Here we give the density and mean nearest-neighbour distance of 11 crystals that contain silicon. The values come from PBE calculations in VASP. Note one point about the mean atomic mass. It is taken from the formula, not calculated.

```
crystal       structure  density (g/cm³)  mean nearest-neighbour distance (Å)  mean atomic mass (u)
Si3Ge3N8             R3              4.6                                1.774                  29.6
Si2Pb                Cm              5.5                                2.475                  87.8
Pd4Si3Ge             Pm              7.8                                2.467                  72.8
TaSi5C6              R3              4.9                                1.903                  32.8
ZrHf2SiO8         I-4m2              6.8                                1.853                  50.4
Ta2MoSi6           Immm              8.0                                2.653                  69.6
NbWSi             P-62m             10.8                                2.574                 101.6
NiSiGe     half-Heusler              6.0                                2.429                  53.1
LuRe2SiC           Cmcm             12.7                                2.197                 117.5
Si2Ge3Pb          I-4m2              5.3                                2.502                  80.2
Si5GeSnC3            Cm              4.2                                2.025                  36.8
```

- The mean nearest-neighbour distance is largest for Ta2MoSi6 (2.653 Å) and smallest for Si3Ge3N8 (1.774 Å).
- Crystals with a higher mean atomic mass mostly have a larger mean nearest-neighbour distance as well. There are exceptions.
- Compare LuRe2SiC and Ta2MoSi6: mean atomic mass 117.5 u and 69.6 u, mean nearest-neighbour distance 2.197 Å and 2.653 Å. Here the crystal with the higher mean atomic mass has the smaller mean nearest-neighbour distance, against the trend.